## Crystals of space group Imma: Young's modulus, longitudinal speed of sound and minimum optical phonon frequency

This table holds calculated Young's modulus, longitudinal speed of sound and minimum optical phonon frequency for 8 crystals of space group Imma. The calculations used SevenNet-l3i5 as implemented in SevenNet 0.13.0.

```
crystal  Young's modulus (GPa)  longitudinal speed of sound (km/s)  min. optical phonon at Γ (cm⁻¹)
BaYO3                    91.86                                5.16                             51.8
ScFeCo                   92.43                                4.80                            102.0
GaBiO3                  152.09                                5.01                            -98.4
TiCoIr                  168.23                                4.92                            -77.5
MnCoIr                  207.27                                4.66                            -83.4
TiMoN                   235.49                                6.94                            135.2
TaCoIr                  239.97                                5.02                            -49.0
CoIrMo                  280.85                                5.38                            -96.3
```

No trend links the minimum optical phonon frequency to the longitudinal speed of sound among the listed crystals. Of the listed crystals, 4 contain iridium. Their mean minimum optical phonon frequency is -76.5 cm⁻¹, against 47.6 cm⁻¹ for the remainder. The highest minimum optical phonon frequency belongs to TiMoN, at 135.2 cm⁻¹. The lowest minimum optical phonon frequency belongs to GaBiO3, at -98.4 cm⁻¹. Phonon frequencies in the table that are negative are imaginary frequencies. Where one appears, the structure is unstable as given.